### Point defects in crystals that contain oxygen: gap between filled and empty levels and defect formation energy

For 6 point defects in crystals that contain oxygen, the gap between filled and empty levels and defect formation energy were calculated with optB88-vdW using SIESTA, and the results are given below.

```json
[
  {"crystal": "NbAlO4", "crystal structure": "P2_12_12", "defect": "O vacancy (next to 1 Al and 2 Nb), cell of 23 atoms", "gap between filled and empty levels (eV)": 0.18, "defect formation energy (eV)": 6.68},
  {"crystal": "Na2CaOF2", "crystal structure": "P4/mmm", "defect": "Na vacancy, cell of 23 atoms", "gap between filled and empty levels (eV)": 0.00, "defect formation energy (eV)": 3.36},
  {"crystal": "Au2O", "crystal structure": "Pn-3m", "defect": "Au interstitial, cell of 25 atoms", "gap between filled and empty levels (eV)": 0.00, "defect formation energy (eV)": 1.44},
  {"crystal": "Si3SnO8", "crystal structure": "Cmmm", "defect": "Si vacancy (site 1 of 2), cell of 23 atoms", "gap between filled and empty levels (eV)": 0.00, "defect formation energy (eV)": 12.41},
  {"crystal": "CaCl2O4", "crystal structure": "–", "defect": "Cl vacancy, sheet, cell of 27 atoms", "gap between filled and empty levels (eV)": 0.56, "defect formation energy (eV)": 0.78},
  {"crystal": "SiPb6O8", "crystal structure": "P6_3mc", "defect": "Si-on-Pb antisite (site 1 of 2), cell of 30 atoms", "gap between filled and empty levels (eV)": 1.34, "defect formation energy (eV)": -0.86}
]
```

The Si vacancy in Si3SnO8 has the highest defect formation energy in the table, 12.41 eV, and the Si-on-Pb antisite in SiPb6O8 has the lowest, -0.86 eV. Crystals with a higher defect formation energy mostly have a smaller gap between filled and empty levels. An exception is the O vacancy in NbAlO4, whose defect formation energy of 6.68 eV is higher than that of the Au interstitial in Au2O (1.44 eV), while its gap between filled and empty levels, 0.18 eV, is larger than that of the Au interstitial in Au2O, 0.00 eV.

The defect energies are for neutral defects, with atoms exchanged with the pure elements.